Table of formation energy, mean nearest-neighbour distance, band gap and effective hole mass for crystals that contain bismuth

The formation energy, mean nearest-neighbour distance, band gap and effective hole mass of 9 crystals that contain bismuth follow. They were calculated with VASP 6.6.1, using r2SCAN.

| crystal | formation energy (eV/atom) | mean nearest-neighbour distance (Å) | band gap (eV) | hole mass (mₑ) |
|---|---|---|---|---|
| BiPO4 (Cmcm) | −2.137 | 1.681 | 4.344 | 0.717 |
| NaTi2BiO6 (P4mm) | −2.678 | 1.953 | 2.826 | 0.563 |
| NbBiO4 (Cmmm) | −2.175 | 2.040 | 1.676 | 0.376 |
| Sn2Bi2O7 (Fd-3m) | −1.650 | 2.133 | 3.141 | 3.287 |
| Bi2Cl5F (I4/mmm) | −1.274 | 2.540 | 1.664 | 0.137 |
| TiCoBi (half-Heusler) | −0.293 | 2.593 | 0.999 | 0.621 |
| NaBiSe2 (P3m1) | −0.702 | 2.746 | 1.511 | 0.287 |
| Ag3Bi2SbS6 (P-3m1) | −0.276 | 2.785 | 0.427 | 0.293 |
| Ca2Mg4Bi3As (P3m1) | −0.786 | 2.899 | 1.032 | 0.191 |

As a rule, the mean nearest-neighbour distance is smaller where the band gap is larger. The rule is not strict. An exception: Sn2Bi2O7 has a larger band gap than NaTi2BiO6 (3.141 eV against 2.826 eV). Its mean nearest-neighbour distance is larger all the same (2.133 Å against 1.953 Å). Same band gap, nearly: 1.676 eV for NbBiO4, 1.664 eV for Bi2Cl5F. The mean nearest-neighbour distance, however, is 2.040 Å and 2.540 Å. The band gap ranges from 0.427 eV for Ag3Bi2SbS6 to 4.344 eV for BiPO4.